The table lists maximum gap near the Fermi level, change in volume per atom and distance to the site's neighbours for 9 point defects in crystals that contain titanium. I calculated every value with PBEsol, running VASP 6.6.1.

```
crystal	crystal structure	defect	max. gap near the Fermi level (eV)	change in volume (%)	mean distance to neighbours (Å)
Mg4TiSiO8	P3m1	12.5% F	4.146	1.80	2.008
HfTiO4	P2_12_12	Zr-doped, cell of 24 atoms	2.736	0.40	2.090
TiNiSn	half-Heusler	Nb-doped, cell of 24 atoms	0.504	0.39	2.534
Ba2TiSnO6	Amm2	Bi-doped, cell of 40 atoms	1.022	3.14	2.173
TiRuTe	half-Heusler	Sb-doped, cell of 24 atoms	0.659	0.16	2.643
TiO2	I4_1/amd	25% Sb	2.384	6.55	2.034
Ti2CdSnO6	R3	V-doped, cell of 40 atoms	0.783	-3.00	2.114
ZrTiO4	P2/c	Hf-doped, cell of 24 atoms	2.999	-0.46	2.185
MgZrTiO5	Amm2	10% N	1.624	1.38	2.097
```

Looking at maximum gap near the Fermi level, Mg4TiSiO8 with 12.5% F comes out highest at 4.146 eV and Nb-doped TiNiSn lowest at 0.504 eV. Broadly speaking, a crystal with a larger distance to the site's neighbours has a smaller maximum gap near the Fermi level, but the pattern is not strict. Against this, Hf-doped ZrTiO4 has a larger distance to the site's neighbours than MgZrTiO5 with 10% N (2.185 Å against 2.097 Å), while its maximum gap near the Fermi level is larger: 2.999 eV against 1.624 eV. A mean maximum gap near the Fermi level of 0.770 eV holds for the 3 crystals that contain tin, compared with 2.425 eV for the others.